# Results for crystals of space group P-6m2 that contain tin: formation energy, volume per atom and density

Calculated values of formation energy, volume per atom and density follow for 13 crystals of space group P-6m2 that contain tin. Method: PBE. Program: VASP. The mean atomic mass comes from the formula, not from the calculations.

| crystal | formation energy (eV/atom) | volume per atom (Å³) | mean atomic mass (u) | density (g/cm³) |
|---|---|---|---|---|
| Cs4SnPI3 | −1.04 | 58.67 | 118 | 3.3 |
| Cs4SnPCl3 | −1.22 | 48.38 | 88 | 3.0 |
| Al2AgSn2Sb | 0.17 | 23.09 | 87 | 6.2 |
| Cu2AgSn | 0.17 | 18.44 | 88 | 8.0 |
| NiCuSn2 | −0.14 | 18.38 | 90 | 8.1 |
| Ti6GaSn | −0.30 | 17.21 | 59 | 5.7 |
| V3Cu3Sn2 | 0.07 | 15.34 | 73 | 7.9 |
| Ni7Sn4 | −0.18 | 14.89 | 81 | 9.0 |
| Mn6InSn | 0.20 | 13.99 | 70 | 8.4 |
| Al2Ni7Sn2 | −0.27 | 13.65 | 64 | 7.8 |
| Mn6AlSn | 0.06 | 13.13 | 59 | 7.5 |
| Mn6GaSn | 0.09 | 13.02 | 65 | 8.3 |
| GaNi6Sn | −0.22 | 12.29 | 68 | 9.1 |

- As a rule, though with exceptions, a crystal with a higher density here has a smaller volume per atom.
- Not every pair follows the tendency. NiCuSn2 has a higher density than Mn6AlSn (8.1 g/cm³ and 7.5 g/cm³), but its volume per atom is larger (18.38 Å³ and 13.13 Å³).
- Mean atomic mass explains it. For NiCuSn2 it is 90 u, for Mn6AlSn only 59 u. Since density is this mass divided by the volume per atom, NiCuSn2 ends up denser even with its larger volume per atom.
- Cu2AgSn is another exception. It has the higher density (8.0 g/cm³ against 5.7 g/cm³ for Ti6GaSn), yet its volume per atom is larger, at 18.44 Å³ against 17.21 Å³.
- The atoms of Cu2AgSn take up more room than those of Ti6GaSn, yet Cu2AgSn is denser. The reason is mass. Its atoms average 88 u, against 59 u for Ti6GaSn, and density is mean atomic mass divided by volume per atom.
- GaNi6Sn has the highest density in the table, at 9.1 g/cm³, and Cs4SnPCl3 the lowest, at 3.0 g/cm³.